The table lists the mean nearest-neighbour distance and band gap of 8 crystals that contain magnesium, calculated with PBE+D3 in VASP.

\begin{tabular}{lrrr}
\hline
crystal & structure & mean nearest-neighbour distance (Å) & band gap (eV) \\
\hline
MgTe & rock salt & 2.96 & 0.4 \\
Li2Mg3Au & P-3m1 & 2.79 & 0.0 \\
MgCu & P4mm & 2.62 & 0.0 \\
Mg3P2 & Pn-3m & 2.58 & 1.1 \\
Mg3P2 & P-3m1 & 2.57 & 1.2 \\
MgSe & zinc blende & 2.56 & 2.7 \\
MgF2 & fluorite & 2.15 & 6.3 \\
MgZnO2 & R3m & 1.98 & 1.7 \\
\hline
\end{tabular}

Of all entries, MgTe has the largest mean nearest-neighbour distance (2.96 Å) and MgZnO2 the smallest mean nearest-neighbour distance (1.98 Å). Most crystals with a larger band gap show a smaller mean nearest-neighbour distance. MgTe and MgCu are one exception to this tendency: MgTe has the larger band gap (0.4 eV against 0.0 eV), yet its mean nearest-neighbour distance is larger (2.96 Å against 2.62 Å).